Calculated minimum optical phonon frequency and mean nearest-neighbour distance of crystals of space group P6/mmm

The following 17 crystals of space group P6/mmm are listed with their minimum optical phonon frequency and mean nearest-neighbour distance, as calculated with PET-OMAD-S in the program UPET 0.3.1.

| crystal | min. optical phonon at Γ (cm⁻¹) | mean nearest-neighbour distance (Å) |
|---|---|---|
| NbB2 | 402.51 | 2.0017 |
| KYCu10 | 78.78 | 2.5335 |
| InNi | 39.81 | 2.6079 |
| TaB2 | 388.75 | 1.9962 |
| LiC6 | 230.88 | 1.5630 |
| SrGa2Ir3 | 33.06 | 2.6377 |
| InAg | 16.03 | 2.8581 |
| MgB2 | 325.23 | 2.0089 |
| VB2 | 459.80 | 1.9072 |
| WS3 | −116.48 | 2.3266 |
| NaHg2 | 34.65 | 2.9968 |
| ZrCo3B2 | 141.45 | 2.1672 |
| CaZn5 | 79.15 | 2.6563 |
| LiZn2 | −37.64 | 2.5456 |
| RbIn3Se2 | −50.05 | 3.1319 |
| YCu5 | 39.57 | 2.5343 |
| YSi2 | 173.99 | 2.5809 |

The mean nearest-neighbour distance and the minimum optical phonon frequency broadly move in opposite directions: where the mean nearest-neighbour distance is larger, the minimum optical phonon frequency is mostly lower. The trend does not hold everywhere. Compared with WS3, CaZn5 has a larger mean nearest-neighbour distance (2.6563 Å against 2.3266 Å), but its minimum optical phonon frequency is higher (79.15 cm⁻¹ against −116.48 cm⁻¹). When a phonon frequency in the table is negative, it is in fact imaginary, and the structure cannot be stable in the form shown.